Each of the 12 crystals that contain selenium in the table has its longitudinal speed of sound and mean nearest-neighbour distance listed, as calculated with PET-MAD-S 1.6+D3(BJ) in UPET.

```
crystal            longitudinal speed of sound (km/s)  mean nearest-neighbour distance (Å)
Sb2Te2Se (Cm)                                   2.918                                 2.93
Hg3SeS2 (R3)                                    3.004                                 2.57
AlAuSeS (Cc)                                    3.063                                 2.32
MgHgTeSe (R3m)                                  3.263                                 2.68
CdHgSeS (P3m1)                                  3.350                                 2.57
GaInAg2Se4 (I-4)                                3.512                                 2.49
GaCu2BSe4 (I-4)                                 4.691                                 2.20
Mg3CdSe2S2 (Cm)                                 4.803                                 2.48
Be3HgSe2S2 (Pmm2)                               5.025                                 2.21
CaSe (rock salt)                                5.089                                 2.95
Mg2SeS (P-4m2)                                  5.343                                 2.48
Ca2SeS (P4/mmm)                                 5.752                                 2.89
```

For these crystals, the mean nearest-neighbour distance and the longitudinal speed of sound show no evident connection. For the mean nearest-neighbour distance, the two ends of the table are GaCu2BSe4 at 2.20 Å and CaSe at 2.95 Å. For Sb2Te2Se and CaSe the mean nearest-neighbour distance is almost the same, 2.93 Å and 2.95 Å, but the longitudinal speeds of sound differ clearly, at 2.918 km/s and 5.089 km/s.